### Results for crystals of four elements: density and formation energy

This table holds density and formation energy of 19 crystals of four elements, each computed with r2SCAN using the unnamed plane-wave code.

| crystal | density (g/cm³) | formation energy (eV/atom) |
|---|---|---|
| BeAlGaO4 (P2_1/m) | 3.74 | -2.716 |
| Ca2Mg4Te5S (C2/m) | 4.38 | -1.340 |
| CaCdPF (P4/nmm) | 4.56 | -1.940 |
| Al2In2SbAs5 (R3m) | 4.75 | -0.267 |
| Zn2CdSe2S (P3m1) | 5.08 | -0.842 |
| Co2NiRuSi8 (Pmm2) | 5.27 | -0.382 |
| BaAl2SnO6 (P4/mmm) | 6.32 | -2.439 |
| ZnAu2SnS4 (I-42m) | 6.49 | -0.317 |
| Ti2NbMoN2 (Imm2) | 6.79 | -1.017 |
| Sr2HfRuO6 (P4/mmm) | 7.05 | -2.791 |
| HfCdCu2O4 (P-3m1) | 7.12 | -1.520 |
| SrZnOsO4 (I4mm) | 7.49 | -1.500 |
| ZrTi2Mo3N6 (P3m1) | 7.61 | -1.044 |
| Ni4Ru4Si5Ge3 (Pm) | 7.85 | -0.446 |
| Ba2TaRuO6 (P4/mmm) | 8.09 | -2.714 |
| MgZnW2O6 (R3) | 8.69 | -1.997 |
| Hf2Ti3MoN6 (Cm) | 9.09 | -1.649 |
| W2MoSi5Ge (Cm) | 9.13 | -0.281 |
| TaWMoP3 (P-6m2) | 10.31 | -0.703 |

Knowing the density of a crystal here says little about its formation energy. The formation energy ranges from -2.791 eV/atom for Sr2HfRuO6 to -0.267 eV/atom for Al2In2SbAs5.

Caveat: the calculations say nothing on whether all these crystals can be made, and some are paper crystals only.